**Calculated lattice parameter a and density of crystals of the ReO3 type**

For 13 crystals of the ReO3 type we calculated the lattice parameter a and density with PBEsol in VASP, and the results are in the table below.

| crystal | a (Å) | density (g/cm³) |
|---|---|---|
| YBr3 | 5.51 | 3.262 |
| YCl3 | 5.22 | 2.283 |
| MoSe3 | 4.89 | 4.735 |
| Na3N | 4.71 | 1.323 |
| MoS3 | 4.63 | 3.211 |
| CoCl3 | 4.55 | 2.913 |
| Au3N | 4.24 | 13.180 |
| BiH3 | 4.16 | 4.906 |
| TlH3 | 3.89 | 5.843 |
| WO3 | 3.81 | 6.971 |
| MoO3 | 3.79 | 4.390 |
| ReO3 | 3.77 | 7.272 |
| OsO3 | 3.75 | 7.526 |

There is a rough trend that the lattice parameter a is smaller where the density is higher. Au3N and MoO3 do not follow this. The density of Au3N is higher (13.180 g/cm³ versus 4.390 g/cm³), but its lattice parameter a of 4.24 Å is larger than the 3.79 Å of MoO3. Likewise, YBr3 has the higher density when set against Na3N (3.262 g/cm³ and 1.323 g/cm³), yet its lattice parameter a is larger, with 5.51 Å for YBr3 and 4.71 Å for Na3N. In the series MoO3 4.390 g/cm³, MoS3 3.211 g/cm³, MoSe3 4.735 g/cm³, only one element changes, moving down a group, but the density neither rises nor falls all the way.